**Calculated minimum direct gaps of crystals of space group Pm**

Set: 8 crystals of space group Pm. Quantities: minimum direct gaps. Source: vdW-DF-cx calculations in SIESTA 5.4.2. Structures come from an earlier relaxation with PBE. Mean atomic mass is a property of the formula, not an output of the calculations.

\begin{tabular}{lrr}
\hline
crystal & minimum direct gap (eV) & mean atomic mass (u) \\
\hline
Zn2Hg2TeSeS2 & 0.2 & 100.3 \\
GaIn2BP4 & 0.2 & 54.3 \\
GaIn2BN4 & 0.5 & 45.8 \\
MgZnO2 & 1.8 & 30.4 \\
HfSn3O8 & 2.2 & 55.2 \\
TaNbO5 & 2.3 & 50.6 \\
Si2GeN4 & 3.5 & 26.4 \\
Si5GeN8 & 4.1 & 23.2 \\
\hline
\end{tabular}

GaIn2BP4 and HfSn3O8 have nearly the same mean atomic mass, 54.3 u and 55.2 u. Their minimum direct gap differs clearly: 0.2 eV against 2.2 eV. In most cases, where the mean atomic mass is higher, the minimum direct gap is smaller. Not all pairs follow the trend. HfSn3O8 has a higher mean atomic mass than GaIn2BN4 (55.2 u vs. 45.8 u). Its minimum direct gap is larger, though: 2.2 eV vs. 0.5 eV. Split the table by whether the crystals contain nitrogen. The 3 that do have a mean minimum direct gap of 2.7 eV. The others have 1.3 eV.